I ran PBE calculations in Quantum ESPRESSO for 8 crystals that contain iron, and the table below gives the net spin moment per atom and formation energy that came out of them. I included the mean atomic mass, though it comes from the formula alone and not from the calculations.

\begin{tabular}{lrrr}
\hline
crystal & net moment per atom (μB) & formation energy (eV/atom) & mean atomic mass (u) \\
\hline
FeNi (WC type) & 1.607 & -0.002 & 57.3 \\
Fe3CoNi5Pd3 (Pmm2) & 1.261 & -0.057 & 69.9 \\
Fe2Co4SiSb (R-3m) & 1.219 & -0.113 & 62.2 \\
YZrFe2Co2 (Imm2) & 0.837 & -0.190 & 68.3 \\
FeNiO2 (P2/m) & 0.000 & -0.724 & 36.6 \\
FeNi2AsO6 (R3) & 0.500 & -0.937 & 34.4 \\
Sr3FeTeO7 (I4mm) & 0.378 & -1.974 & 46.5 \\
Ca2NbFeO6 (P4/mmm) & 0.334 & -2.463 & 32.5 \\
\hline
\end{tabular}

FeNi comes out with the largest net spin moment per atom in the table (1.607 μB), and FeNiO2 with the smallest net spin moment per atom (0.000 μB). The formation energy and the net spin moment per atom broadly go together here, so that a higher formation energy usually comes with a larger net spin moment per atom. An example that does not follow the pattern is FeNiO2, whose formation energy of -0.724 eV/atom exceeds the -1.974 eV/atom of Sr3FeTeO7, while the net spin moment per atom of FeNiO2 (0.000 μB) is smaller than that of Sr3FeTeO7 (0.378 μB). If you separate out the 4 crystals that contain oxygen, their mean net spin moment per atom is 0.303 μB, against 1.231 μB for the remaining ones.

It is worth remembering that some of these crystals exist only on paper, and calculations of this kind don't show whether all of them can be made.